The table lists the net spin moment per atom and band gap on the k-point mesh of 15 crystals of three elements, calculated with r2SCAN in VASP. The crystal structures had been relaxed beforehand with PBE+U. A gap below 0.1 eV counts as zero. Unlike the other columns, the mean atomic mass comes from the formula, not from the calculations.

```
crystal    structure  net moment per atom (μB)  mean atomic mass (u)  gap on the k-point mesh (eV)
In2NiF8       P2_1/c                     0.182                 40.03                           1.9
Fe4PbO7         C2/c                     0.000                 45.21                           2.1
Mn3NiO7          R-3                     0.636                 30.50                           1.4
V4Pb4O13          P1                     0.000                 59.07                           0.4
Ni3SeO6       P2_1/c                     0.200                 35.10                           1.2
SrVF6           Cmme                     0.124                 31.57                           0.7
CsMn2F5         Imma                     0.000                 42.22                           1.3
Ni5BiO8         R-3m                     0.071                 45.03                           0.0
K14Co2O9         P-3                     0.240                 32.37                           0.4
V3Cr2O9           Cc                     0.643                 28.63                           0.3
Nb2Ni3O8        C2/c                     0.000                 37.68                           2.3
MnRe2O6     P4_2/mnm                     0.349                 58.15                           0.0
V3NO7            R3m                     0.546                 25.35                           0.6
V3Tl2O8         P4bm                     0.077                 53.04                           1.3
Sr2Mn7F18        P-1                     0.185                 33.40                           3.1
```

The mean atomic mass broadly decreases as the net spin moment per atom increases across the table. Compared with Nb2Ni3O8, MnRe2O6 has a larger net spin moment per atom (0.349 μB against 0.000 μB) but a higher mean atomic mass (58.15 u against 37.68 u), contrary to the trend. A further exception is Ni3SeO6, which has a larger net spin moment per atom than SrVF6 (0.200 μB against 0.124 μB) but a higher mean atomic mass (35.10 u against 31.57 u).